Unnamed-code calculations at the BLYP level gave the density and volume per atom of the 19 crystals with the hcp structure listed here.

```
crystal,density (g/cm³),volume per atom (Å³)
Mn,8.21,11.1
Cr,7.00,12.3
V,5.92,14.3
Os,21.19,14.9
Re,19.91,15.5
Pt,19.30,16.8
Ta,15.53,19.4
Nb,7.93,19.4
As,5.80,21.5
Zr,6.27,24.2
Sb,6.68,30.3
Y,4.38,33.7
Pb,9.89,34.8
Gd,7.49,34.9
Na,1.02,37.5
La,5.68,40.6
Ca,1.55,42.9
Sr,2.56,56.8
K,0.84,76.9
```

- The density ranges from 0.84 g/cm³ for K to 21.19 g/cm³ for Os.
- Density and volume per atom mostly move in opposite directions here.
- Compare Pb and V: the density is 9.89 g/cm³ against 5.92 g/cm³, the volume per atom 34.8 Å³ against 14.3 Å³, so Pb combines a higher density with a volume per atom that is larger.
- The mean atomic mass of Pb, 207.2 u, exceeds that of V, 50.9 u, by enough to outweigh the larger volume per atom of Pb. This is why Pb is the denser of the two.
- Ta and Cr also deviate. The density of Ta is higher (15.53 g/cm³ against 7.00 g/cm³), but its volume per atom, 19.4 Å³, is larger than the 12.3 Å³ of Cr.
- Since density is mean atomic mass over volume per atom, Ta is denser than Cr as long as its heavier atoms (180.9 u against 52.0 u) outweigh its larger volume per atom, which is the case here.

The densities are probably slightly low, since BLYP usually gives slightly larger volumes than measured.